The table below lists the Poisson's ratio, density and transverse speed of sound of 15 crystals of space group Cm that contain oxygen, calculated with MACE-MPA-0 in MACE 0.3.16.

\begin{tabular}{lrrr}
\hline
crystal & Poisson's ratio & density (g/cm³) & transverse speed of sound (km/s) \\
\hline
Lu3AlO6 & 0.2306 & 8.0 & 2.5 \\
GdGa2InO6 & 0.3183 & 6.5 & 2.7 \\
ZnCdSn2O6 & 0.2702 & 6.3 & 2.9 \\
Lu2ScNbO7 & 0.3447 & 5.8 & 2.6 \\
TaNb3N4O4 & 0.3651 & 5.7 & 3.2 \\
Mg2ZrHf2TiO10 & 0.3042 & 5.5 & 3.3 \\
Zn5CoO6 & 0.3618 & 5.4 & 2.7 \\
LuNb2AlO8 & 0.3407 & 5.2 & 3.2 \\
Y2HfSiO7 & 0.3462 & 5.0 & 2.7 \\
Cd2MoSiO7 & 0.3392 & 4.8 & 2.5 \\
Mg3Zn3Al3GaO12 & 0.3530 & 4.2 & 3.5 \\
Sc4HfSi2GeO14 & 0.3337 & 4.2 & 3.4 \\
Y2ScAlO6 & 0.2964 & 4.0 & 3.2 \\
Mg2Al3GaO8 & 0.3410 & 3.8 & 4.0 \\
Li3AlGa2O6 & 0.2911 & 3.6 & 3.4 \\
\hline
\end{tabular}

Of the crystals in the table, Lu3AlO6 has the highest density (8.0 g/cm³) and Li3AlGa2O6 the lowest density (3.6 g/cm³). On the whole, the density is lower where the transverse speed of sound is higher. ZnCdSn2O6 and Cd2MoSiO7 go against this tendency. The transverse speed of sound is higher for ZnCdSn2O6 (2.9 km/s) than for Cd2MoSiO7 (2.5 km/s), whereas the density of ZnCdSn2O6, 6.3 g/cm³, is higher than that of Cd2MoSiO7, 4.8 g/cm³.